# Computed Fermi velocity and density of states near the Fermi level for a set of crystals that contain palladium

The table lists the Fermi velocity and density of states near the Fermi level of 10 crystals that contain palladium, all calculated with HSE06 in the unnamed plane-wave code. The structures used here come from an earlier relaxation with r2SCAN.

```
crystal,mean Fermi velocity (×10⁵ m/s),DOS within 0.2 eV of the Fermi level (states/eV per atom)
Nb3Pd (Cmmm),5.166,0.66
In2Pd (P4/mmm),11.213,0.33
Ti2Pd (I4/mmm),5.683,0.46
InCuPd2 (P4/mmm),8.808,0.17
PdRu (P4/nmm),6.052,0.79
InAuPd2 (P4/mmm),7.048,0.17
InAu2Pd (P4/mmm),8.664,0.35
PdRh2 (Immm),3.769,1.20
Cu3Pd (Cu3Au type),9.587,0.27
Au3Pd (Pmm2),9.161,0.29
```

The density of states near the Fermi level and the Fermi velocity tend to move in opposite directions: a higher density of states near the Fermi level usually comes with a lower Fermi velocity. The tendency does not hold for In2Pd and InAuPd2. The density of states near the Fermi level of In2Pd is higher (0.33 states/eV per atom against 0.17 states/eV per atom), but its Fermi velocity is higher (11.213 ×10⁵ m/s against 7.048 ×10⁵ m/s). The 4 crystals that contain indium have a mean density of states near the Fermi level of 0.26 states/eV per atom, the others one of 0.61 states/eV per atom.